## Band gaps across a set of crystals of three elements

We calculated the band gaps of 9 crystals of three elements with HSE06, using VASP 6.6.1. The results are shown in the table below. The crystal structures used here were relaxed beforehand with a different method, PBEsol. The mean atomic mass is given for reference. It follows from the formula and is not something the calculations produce.

```
crystal,structure,mean atomic mass (u),band gap (eV)
CaMoO3,I4/mcm,36.80,0.00
CaMg2Sb2,P-3m1,66.44,1.31
Rb3LiGe4,Pnma,69.23,1.64
NaMgAs,P4/nmm,40.74,1.78
La4N3F3,P2/m,65.47,2.41
TiGeO3,cubic perovskite,33.70,3.18
Zn2BeS3,Imm2,39.33,4.10
La2Hf2O7,Fd-3m,67.89,5.97
Rb2ZrF6,P-3m1,41.79,9.27
```

The crystal with the largest band gap is Rb2ZrF6 (9.27 eV), and the one with the smallest band gap is CaMoO3 (0.00 eV). In this table, the mean atomic mass and the band gap do not seem to be related in any clear way. Rb3LiGe4 and La2Hf2O7 have nearly the same mean atomic mass, 69.23 u and 67.89 u, but their band gap differs clearly: 1.64 eV against 5.97 eV.